This table gives work function and density of states near the Fermi level for 16 films with (100) faces. The values are not measured. They were calculated with PBEsol, using VASP 6.6.1.

| crystal | crystal structure | film | work function (eV) | DOS within 0.2 eV of the Fermi level (states/eV per atom) |
|---|---|---|---|---|
| AlSb(100) | I-4m2 | 16.3 Å | 4.15 | 0.390 |
| PdPtSn8(100) | C222 | 9.6 Å | 4.32 | 0.432 |
| TiNbO4(100) | Cmmm | 9.9 Å | 4.80 | 0.439 |
| InPt2As(100) | Pmn2_1 | 5.6 Å | 4.75 | 0.511 |
| YNi2P2(100) | I4/mmm | 7.7 Å | 4.04 | 0.515 |
| BaPd2As2(100) | I4/mmm | 4.5 Å | 3.46 | 0.521 |
| CaNi2Ge2(100) | I4/mmm | 8.1 Å | 4.15 | 0.579 |
| SrFe2O3(100) | Cmmm | 7.7 Å | 3.11 | 0.594 |
| Ta5Ga9Cd6(100) | – | 10 Å, Cd at the surface | 4.45 | 0.611 |
| LaAl3Au(100) | I4mm | 4.4 Å | 4.16 | 0.613 |
| WSiGe(100) | Ibam | 4.0 Å | 4.82 | 0.703 |
| RuRe3(100) | Imm2 | 6.8 Å | 4.60 | 0.705 |
| ScCo2Si2(100) | I4/mmm | 5.6 Å | 4.52 | 0.755 |
| Sc2Ni2Sn(100) | P4/mbm | 3.5 Å | 3.29 | 0.794 |
| NbPSe(100) | Immm | 3.4 Å | 4.35 | 0.836 |
| RhRu(100) | C2 | 12.6 Å | 4.83 | 1.144 |

The density of states near the Fermi level does not follow the work function in any clear way for these crystals. Although TiNbO4(100) and RhRu(100) are almost equal in work function (4.80 eV, 4.83 eV), they differ clearly in density of states near the Fermi level (0.439 states/eV per atom, 1.144 states/eV per atom). The work function is largest for RhRu(100), at 4.83 eV, and smallest for SrFe2O3(100), at 3.11 eV. Averaged over the 3 crystals that contain nickel, the work function is 3.83 eV. Averaged over the rest, it is 4.33 eV.